# Calculated Fermi velocity and density of states near the Fermi level of elemental crystals

This section collects Fermi velocity and density of states near the Fermi level for 9 elemental crystals. The values are results of r2SCAN calculations carried out with GPAW 26.7.0. The geometries were taken from an earlier relaxation with LDA.

| crystal | structure | mean Fermi velocity (×10⁵ m/s) | DOS within 0.2 eV of the Fermi level (states/eV per atom) |
|---|---|---|---|
| Ti | P6/mmm | 2.5 | 0.8 |
| Mo | fcc | 5.9 | 1.1 |
| Ni | I4/mmm | 4.2 | 1.0 |
| Sn | I4/mmm | 16.5 | 0.5 |
| Ta | P6/mmm | 4.8 | 1.0 |
| Co | I4/mmm | 4.6 | 0.9 |
| Ru | fcc | 7.5 | 1.0 |
| Co | fcc | 5.1 | 0.7 |
| Fe | hcp | 4.0 | 1.1 |

Among these crystals, Sn has the highest Fermi velocity (16.5 ×10⁵ m/s), while Ti has the lowest (2.5 ×10⁵ m/s). The Fermi velocity does not follow the density of states near the Fermi level in any evident way for this set of crystals.